Computed work function and density of states near the Fermi level for a set of films with (110) faces

We begin with a table of 15 films with (110) faces. It shows the work function and density of states near the Fermi level of each crystal, calculated in GPAW 26.7.0 with revPBE. These calculations start from crystal structures that had been relaxed with PBE.

```
crystal         crystal structure                     film  work function (eV)  DOS within 0.2 eV of the Fermi level (states/eV per atom)
Co2NiIr(110)                 Pmmm                    6.3 Å                 5.0                                                      1.405
MnFe2N3(110)                    –   9 Å, Mn at the surface                 5.0                                                      0.518
FeN(110)                        –   9 Å, Fe at the surface                 4.9                                                      0.664
LiGaCuPTe(110)                  –  10 Å, Cu at the surface                 4.8                                                      0.279
PdPtSi2(110)               Pmc2_1                    9.2 Å                 4.8                                                      0.349
Li2GaPTe(110)                   –  10 Å, Li at the surface                 4.4                                                      0.241
Nb(110)                       bcc                    7.0 Å                 4.4                                                      1.393
TiRu(110)               CsCl type                    6.5 Å                 4.4                                                      0.744
MnCo2Pd(110)                 P4mm                    7.8 Å                 4.4                                                      0.864
WSiGe(110)                   I4mm                   11.6 Å                 4.2                                                      0.621
WMo6(110)                    C2/m                    8.7 Å                 4.2                                                      0.952
Ti2TaN3(110)                    –   9 Å, Ta at the surface                 4.0                                                      0.449
TiVSi4(110)                  F222                    4.1 Å                 3.8                                                      0.699
YAu(110)                CsCl type                   12.7 Å                 3.2                                                      0.725
SrMg(110)               CsCl type                   17.8 Å                 2.7                                                      1.010
```

The work function does not follow the density of states near the Fermi level in any clear way here.